## Crystals of space group Pm-3m: mean nearest-neighbour distance and density

Below are mean nearest-neighbour distance and density for 18 crystals of space group Pm-3m. They come from calculations with LDA, carried out in VASP 6.6.1. The mean atomic mass is not a calculated result. It follows directly from the formula.

| crystal | mean atomic mass (u) | mean nearest-neighbour distance (Å) | density (g/cm³) |
|---|---|---|---|
| LaB6 | 29 | 1.84 | 4.9 |
| Fe3NiC | 48 | 1.98 | 8.0 |
| MgNi3C | 42 | 2.02 | 6.7 |
| MgZn3O4 | 36 | 2.11 | 6.3 |
| Zr3InN4 | 56 | 2.29 | 7.7 |
| Co3NiSi8 | 38 | 2.29 | 5.1 |
| Ta4PC3 | 99 | 2.29 | 13.6 |
| Zr4C3N | 52 | 2.31 | 7.0 |
| Sc3ZnO | 43 | 2.31 | 4.6 |
| Al4As3N | 43 | 2.50 | 4.6 |
| MgZn3S4 | 44 | 2.51 | 4.6 |
| Y3MgN | 61 | 2.58 | 4.7 |
| MgZn3Se4 | 67 | 2.64 | 6.1 |
| Sc8Al4Cu3Ag | 48 | 2.82 | 4.5 |
| La3YSe4 | 103 | 2.95 | 6.6 |
| Sn | 119 | 3.01 | 7.2 |
| Sb | 122 | 3.05 | 7.1 |
| Pb4Te3Se | 161 | 3.16 | 8.5 |

On the whole, the mean atomic mass rises with the mean nearest-neighbour distance: where the mean nearest-neighbour distance is larger, the mean atomic mass is mostly higher too. For Sc8Al4Cu3Ag and Ta4PC3 the order is different: Sc8Al4Cu3Ag has the larger mean nearest-neighbour distance (2.82 Å versus 2.29 Å), while its mean atomic mass (48 u) is lower than that of Ta4PC3 (99 u). The largest mean nearest-neighbour distance in the table belongs to Pb4Te3Se (3.16 Å), the smallest to LaB6 (1.84 Å).